## Table of density of states near the Fermi level, density, volume per atom and formation energy for crystals of space group Amm2

In this round I calculated density of states near the Fermi level, density, volume per atom and formation energy for 12 crystals of space group Amm2 using VASP 6.6.1 with PBEsol, and I list the values here.

```
crystal     DOS within 0.2 eV of the Fermi level (states/eV per atom)  density (g/cm³)  volume per atom (Å³)  formation energy (eV/atom)
Ca2AgGe                                                          0.60             4.36                24.798                     -0.4530
ZrTiGe2                                                          0.44             6.88                17.147                     -0.5938
CsB3C5                                                           0.18             2.64                15.732                      0.1445
Ta2WN3                                                           0.35            15.56                10.455                     -1.0083
ZrCoSi4                                                          0.55             5.22                13.919                     -0.4182
NiPdSi                                                           0.25             8.53                12.531                     -0.6300
PdPt3Si4                                                         0.14            11.71                14.250                     -0.6636
Sc2ZrHf5N2                                                       0.62            10.15                18.018                     -0.8141
VW2CN2                                                           0.34            13.15                 9.653                     -0.5581
Zn3GaNi3As                                                       0.44             8.48                12.649                     -0.1234
Ca2AgSn                                                          0.49             4.76                26.770                     -0.4902
Al2B2SbN3                                                        0.17             3.49                14.223                     -0.2625
```

- On the whole, a lower formation energy is mostly found in the crystals whose density is higher.
- The trend does not hold for Zn3GaNi3As and Ca2AgGe. Although the density of Zn3GaNi3As is higher (8.48 g/cm³ compared with 4.36 g/cm³), its formation energy of -0.1234 eV/atom is higher than the -0.4530 eV/atom of Ca2AgGe.
- I find the highest formation energy for CsB3C5, at 0.1445 eV/atom, and the lowest formation energy for Ta2WN3, at -1.0083 eV/atom.
- I compared NiPdSi and Zn3GaNi3As, whose density is almost the same at 8.53 g/cm³ and 8.48 g/cm³. Their formation energy, however, is clearly different, -0.6300 eV/atom for the first and -0.1234 eV/atom for the second.

Some of these crystals exist only on paper, and calculations of this kind cannot show whether each of them can be made.